### Calculated degree of spin polarisation near the Fermi level and net spin moment per atom of crystals that contain bismuth

For 8 crystals that contain bismuth, the degree of spin polarisation near the Fermi level and net spin moment per atom were calculated with LDA using VASP, and the results are collected in the following table. The crystal structures were not relaxed with the method used for the properties but, in a preceding step, with PBEsol.

```
crystal     structure  degree of spin polarisation (%)  net moment per atom (μB)
ScRuBi2O6          R3                             76.5                     0.100
TiFe2BiO6          R3                             75.3                     0.899
LaFe2BiO6         R32                             61.3                     0.552
LaRu2BiO6         R32                             24.9                     0.158
MnCrBi2          Pnnm                             15.0                     1.448
MnBi        NiAs type                             10.1                     1.632
FeRuBi2O6          R3                              8.3                     0.373
CaMn2CdBi4       Pmm2                              2.9                     0.019
```

Neither a rising nor a falling tendency of the degree of spin polarisation near the Fermi level with the net spin moment per atom can be made out in these data. Separating the table into the 5 crystals that contain oxygen and the rest gives mean values of the degree of spin polarisation near the Fermi level of 49.3 % and 9.3 % respectively.